Results for crystals that contain iron: degree of spin polarisation near the Fermi level and density of states near the Fermi level

This table holds calculated values of degree of spin polarisation near the Fermi level and density of states near the Fermi level for 13 crystals that contain iron. The calculations used revPBE and were run in GPAW. Structures used here come from earlier relaxations with PBEsol. The mean atomic mass listed here is derived from the formula rather than calculated.

| crystal | degree of spin polarisation (%) | DOS within 0.2 eV of the Fermi level (states/eV per atom) | mean atomic mass (u) |
|---|---|---|---|
| NbFeB (P-62m) | 0.88 | 0.664 | 53.2 |
| Fe3Si (Fm-3m) | 5.25 | 0.797 | 48.9 |
| YScFe4 (F-43m) | 13.23 | 0.791 | 59.5 |
| BaFe2PbO6 (P4/mmm) | 16.63 | 0.228 | 55.2 |
| NbFeSe2O2 (Cmmm) | 26.09 | 0.637 | 56.4 |
| Zn4Fe3 (C2/m) | 29.86 | 0.549 | 61.3 |
| VFeB (P-62m) | 38.79 | 0.745 | 39.2 |
| Fe2Si (P6_3/mmc) | 42.69 | 0.898 | 46.6 |
| Fe3Pd (P-6m2) | 62.95 | 1.229 | 68.5 |
| FeSi (rock salt) | 63.07 | 1.382 | 42.0 |
| FeCo6Pt (P4/mmm) | 66.27 | 1.138 | 75.6 |
| Fe2As (P4/nmm) | 74.70 | 0.969 | 62.2 |
| FePd (CsCl type) | 83.44 | 1.363 | 81.1 |

- Of all entries, FePd has the highest degree of spin polarisation near the Fermi level, 83.44 %, and NbFeB the lowest, 0.88 %.
- As the density of states near the Fermi level grows, the degree of spin polarisation near the Fermi level tends to grow with it, though not in every case.
- Compare Fe3Si and Zn4Fe3: the density of states near the Fermi level is 0.797 states/eV per atom for Fe3Si and 0.549 states/eV per atom for Zn4Fe3, while the degree of spin polarisation near the Fermi level is 5.25 % and 29.86 %. Against the tendency, the degree of spin polarisation near the Fermi level of Fe3Si is lower.
- The comparison of NbFeB with BaFe2PbO6 gives one more exception. With 0.664 states/eV per atom, the density of states near the Fermi level of NbFeB is higher than the 0.228 states/eV per atom of BaFe2PbO6, but the degree of spin polarisation near the Fermi level of NbFeB is lower, 0.88 % against 16.63 %.